All entries in the table below, the work function and density of states near the Fermi level of 16 films with (11-20) faces, are results of calculations with PBEsol performed in VASP 6.6.1.

```json
[
  {"crystal": "TaInS2(11-20)", "crystal structure": "P-6m2", "film": "9.8 Å", "work function (eV)": 4.15, "DOS within 0.2 eV of the Fermi level (states/eV per atom)": 0.398},
  {"crystal": "HfB2(11-20)", "crystal structure": "P6/mmm", "film": "7.8 Å", "work function (eV)": 4.32, "DOS within 0.2 eV of the Fermi level (states/eV per atom)": 0.451},
  {"crystal": "ZrHfCN(11-20)", "crystal structure": "R3m", "film": "9.7 Å", "work function (eV)": 3.26, "DOS within 0.2 eV of the Fermi level (states/eV per atom)": 0.380},
  {"crystal": "HfNbCN(11-20)", "crystal structure": "P3m1", "film": "6.2 Å", "work function (eV)": 3.85, "DOS within 0.2 eV of the Fermi level (states/eV per atom)": 0.594},
  {"crystal": "LiMoO2(11-20)", "crystal structure": "R-3m", "film": "4.1 Å", "work function (eV)": 3.05, "DOS within 0.2 eV of the Fermi level (states/eV per atom)": 0.496},
  {"crystal": "Zr2Ti3V10C10(11-20)", "crystal structure": "–", "film": "7 Å, Zr at the surface", "work function (eV)": 3.44, "DOS within 0.2 eV of the Fermi level (states/eV per atom)": 0.678},
  {"crystal": "TiAlBi2O6(11-20)", "crystal structure": "R-3", "film": "8.3 Å", "work function (eV)": 4.14, "DOS within 0.2 eV of the Fermi level (states/eV per atom)": 0.161},
  {"crystal": "Ta10Si2C3S5(11-20)", "crystal structure": "–", "film": "8 Å, Si at the surface", "work function (eV)": 4.63, "DOS within 0.2 eV of the Fermi level (states/eV per atom)": 0.523},
  {"crystal": "Ta3V2N5(11-20)", "crystal structure": "–", "film": "7 Å, V at the surface", "work function (eV)": 4.10, "DOS within 0.2 eV of the Fermi level (states/eV per atom)": 0.375},
  {"crystal": "SrGaCu2(11-20)", "crystal structure": "R-3m", "film": "6.3 Å", "work function (eV)": 3.51, "DOS within 0.2 eV of the Fermi level (states/eV per atom)": 0.629},
  {"crystal": "Ti2N(11-20)", "crystal structure": "R-3m", "film": "4.5 Å", "work function (eV)": 3.34, "DOS within 0.2 eV of the Fermi level (states/eV per atom)": 1.072},
  {"crystal": "CoRh(11-20)", "crystal structure": "R-3m", "film": "6.5 Å", "work function (eV)": 4.56, "DOS within 0.2 eV of the Fermi level (states/eV per atom)": 1.511},
  {"crystal": "Na3N(11-20)", "crystal structure": "P6/mmm", "film": "8.9 Å", "work function (eV)": 2.28, "DOS within 0.2 eV of the Fermi level (states/eV per atom)": 0.332},
  {"crystal": "Al2CuSiN4(11-20)", "crystal structure": "P-6m2", "film": "4.7 Å", "work function (eV)": 4.91, "DOS within 0.2 eV of the Fermi level (states/eV per atom)": 0.300},
  {"crystal": "Zr3Hf2(11-20)", "crystal structure": "–", "film": "8 Å, Hf at the surface", "work function (eV)": 3.22, "DOS within 0.2 eV of the Fermi level (states/eV per atom)": 1.217},
  {"crystal": "Zr2Al(11-20)", "crystal structure": "P6_3/mmc", "film": "7.3 Å", "work function (eV)": 4.22, "DOS within 0.2 eV of the Fermi level (states/eV per atom)": 1.303}
]
```

The density of states near the Fermi level does not follow the work function in any recognisable way across this set. Although TiAlBi2O6(11-20) and Zr2Al(11-20) share nearly the same work function (4.14 eV versus 4.22 eV), they differ clearly in density of states near the Fermi level, at 0.161 states/eV per atom and 1.303 states/eV per atom.